Below are the change in volume per atom and maximum gap near the Fermi level of 14 selenium-doped crystals. All values come from PBE calculations run in the unnamed code.

\begin{tabular}{lrrrr}
\hline
crystal & crystal structure & defect & change in volume (\%) & max. gap near the Fermi level (eV) \\
\hline
HgTe & P3\_221 & Se-doped, cell of 24 atoms & -0.09 & 0.76 \\
AgI & I-4m2 & Se-doped, +3\% biaxial strain in the (001) plane, cell of 32 atoms & -2.04 & 1.12 \\
AuBr & Fddd & Se-doped, +2\% biaxial strain in the (110) plane, cell of 32 atoms & -0.68 & 1.57 \\
Al4SbAsP2 & Pm & Se-doped, cell of 32 atoms & 0.19 & 0.53 \\
Ba2YInTe5 & Cmc2\_1 & Se-doped, cell of 36 atoms & -0.94 & 0.77 \\
LaY4N5 & R-3m & Se-doped, cell of 30 atoms & 3.72 & 0.27 \\
Al2AsP & P-4m2 & Se-doped, cell of 32 atoms & 0.47 & 1.39 \\
ScAlGa2In2N6 & Cm & Se-doped, cell of 36 atoms & 4.11 & 1.03 \\
Pb3TeS2 & P-3m1 & Se-doped, cell of 24 atoms & -1.31 & 0.36 \\
GaN & zinc blende & Se-doped, cell of 32 atoms & 5.76 & 1.09 \\
MgS & rock salt & Se-doped, cell of 32 atoms & 1.04 & 2.65 \\
Ga3As2P & P3m1 & Se-doped, +0.5\% biaxial strain in the (0001) plane, cell of 24 atoms & 1.07 & 0.28 \\
AlN & zinc blende & Se-doped, cell of 54 atoms & 3.06 & 2.91 \\
Cs2PtCl6 & Fm-3m & Se-doped, cell of 36 atoms & 0.43 & 0.82 \\
\hline
\end{tabular}

The change in volume per atom ranges from −2.04 % for Se-doped AgI to 5.76 % for Se-doped GaN. The change in volume per atom and the maximum gap near the Fermi level show no clear relation in this table. Crystals that contain nitrogen, 4 in total, average 4.16 % in change in volume per atom, compared with −0.19 % for the remaining ones.